### Band gaps of crystals of space group I-42m

The table lists the band gaps of 13 crystals of space group I-42m, calculated with optB88-vdW in VASP. We use crystal structures that r2SCAN relaxed beforehand. The calculations do not produce the mean atomic mass. It follows from the formula. The results do not tell us whether each of these crystals can be made. Some are known only on paper.

| crystal | band gap (eV) | mean atomic mass (u) |
|---|---|---|
| CdAu2SnTe4 | 0.0 | 142 |
| Rb3NbO8 | 2.9 | 40 |
| CdCu2SnTe4 | 0.0 | 109 |
| ZrHf2SnO8 | 3.8 | 58 |
| KLaTi2O6 | 1.9 | 37 |
| LaLuGa2O6 | 3.9 | 55 |
| Zn2GaAgTe4 | 0.6 | 102 |
| LaYGa2O6 | 3.7 | 46 |
| LaGa2BiO6 | 2.5 | 58 |
| CdAu2SiTe4 | 0.0 | 131 |
| Mn2GaAgTe4 | 0.0 | 100 |
| CdAu2GeTe4 | 0.0 | 136 |
| KLaHf2O6 | 4.0 | 63 |

The mean atomic mass and the band gap tend to move in opposite directions: a higher mean atomic mass usually comes with a smaller band gap. The tendency does not hold for KLaHf2O6 and KLaTi2O6. Although KLaHf2O6 has a higher mean atomic mass (63 u against 37 u), its band gap is larger than that of KLaTi2O6 (4.0 eV against 1.9 eV). The 6 crystals that contain tellurium have a mean band gap of 0.1 eV, the others a mean of 3.2 eV.